**Data: defect formation energy and maximum shift of a host atom of fluorine interstitials**

The table lists defect formation energy and maximum shift of a host atom for 16 fluorine interstitials, calculated with SevenNet-l3i5 in SevenNet.

| crystal | crystal structure | defect | defect formation energy (eV) | max. shift of a host atom (Å) |
|---|---|---|---|---|
| AlF3 | R-3c | F interstitial, cell of 33 atoms | 6.242 | 0.150 |
| ZnCd2SeS2 | P3m1 | F interstitial, cell of 25 atoms | -2.213 | 0.202 |
| AlGa3P4 | P-4m2 | F interstitial, cell of 33 atoms | -2.311 | 0.240 |
| ScN | rock salt | F interstitial, cell of 33 atoms | 0.118 | 0.272 |
| Sc4InN5 | R-3m | F interstitial, cell of 31 atoms | -0.314 | 0.338 |
| AlGa5As6 | Cm | F interstitial, cell of 37 atoms | -2.503 | 0.361 |
| SnO2 | P4_2/mnm | F interstitial, cell of 25 atoms | 0.922 | 0.401 |
| CdSbO3 | R3 | F interstitial, cell of 31 atoms | -2.278 | 0.428 |
| LiAsF6 | R-3 | F interstitial, cell of 33 atoms | 1.335 | 0.491 |
| SiGeO4 | C222_1 | F interstitial, cell of 25 atoms | 0.029 | 0.536 |
| C | diamond | F interstitial, cell of 55 atoms | 9.453 | 0.542 |
| Al2GaInO6 | Cm | F interstitial, cell of 31 atoms | -0.407 | 0.737 |
| MgZnSi2O6 | R3 | F interstitial, cell of 41 atoms | 1.718 | 1.126 |
| Si7Sn5 | P3m1 | F interstitial, cell of 37 atoms | -2.471 | 1.484 |
| BeCdSeS | Pmm2 | F interstitial, cell of 33 atoms | -2.411 | 1.605 |
| InN | rock salt | F interstitial, cell of 33 atoms | 0.248 | 1.639 |

- For these crystals, defect formation energy and maximum shift of a host atom are not related in any evident way.
- The defect formation energy of the F interstitial in AlGa5As6 (-2.503 eV) is close to that of the F interstitial in Si7Sn5 (-2.471 eV). Their maximum shifts of a host atom differ clearly: 0.361 Å against 1.484 Å.
- The mean maximum shift of a host atom is 1.049 Å among the 3 crystals that contain silicon and 0.570 Å among the others.
- The largest maximum shift of a host atom belongs to the F interstitial in InN, at 1.639 Å. The smallest belongs to the F interstitial in AlF3, at 0.150 Å.

Neutral defects only. The reference for exchanged atoms is the pure elements.